Films that contain antimony compared by electron affinity, band gap and ionisation energy

Using r2SCAN as implemented in VASP 6.6.1, we obtain the electron affinity, band gap and ionisation energy of 10 films that contain antimony, shown in the table. The structures come from a prior relaxation with PBE.

| crystal | crystal structure | film | electron affinity (eV) | band gap (eV) | ionisation energy (eV) |
|---|---|---|---|---|---|
| PtSb2(001) | Pa-3 | 6.5 Å | 4.562 | 0.22 | 4.79 |
| Al4InSb5(11-20) | R3m | 6.7 Å | 4.771 | 0.29 | 5.07 |
| AgSbTe2(11-20) | R-3m | 8.7 Å | 3.973 | 0.41 | 4.39 |
| Al4Bi2SbP(11-20) | P3m1 | 6.5 Å | 4.416 | 0.50 | 4.91 |
| GaIn2Sb3(100) | I-4m2 | 9.2 Å | 4.050 | 0.71 | 4.76 |
| AlGaSbAs(11-20) | R3m | 10.6 Å | 4.284 | 0.79 | 5.07 |
| AlSb(110) | zinc blende | 19.8 Å | 4.141 | 0.92 | 5.06 |
| Ga2InSb2As(11-20) | P3m1 | 8.8 Å | 3.932 | 0.99 | 4.92 |
| Sn2Sb2Se5(010) | Cm | 5.9 Å | 3.597 | 1.38 | 4.98 |
| Ga5Sb2As2P(100) | Imm2 | 4.2 Å | 3.823 | 1.56 | 5.38 |

A larger electron affinity largely goes together with a smaller band gap, though not for every pair of crystals. Compared with AgSbTe2(11-20), AlGaSbAs(11-20) has a larger electron affinity (4.284 eV against 3.973 eV) but a larger band gap (0.79 eV against 0.41 eV), contrary to the trend. Averaged over the 4 crystals that contain aluminium, the electron affinity is 4.403 eV, compared with 3.990 eV for the rest. Although the electron affinity of AgSbTe2(11-20) (3.973 eV) is close to that of Ga2InSb2As(11-20) (3.932 eV), the two differ clearly in band gap, with 0.41 eV and 0.99 eV.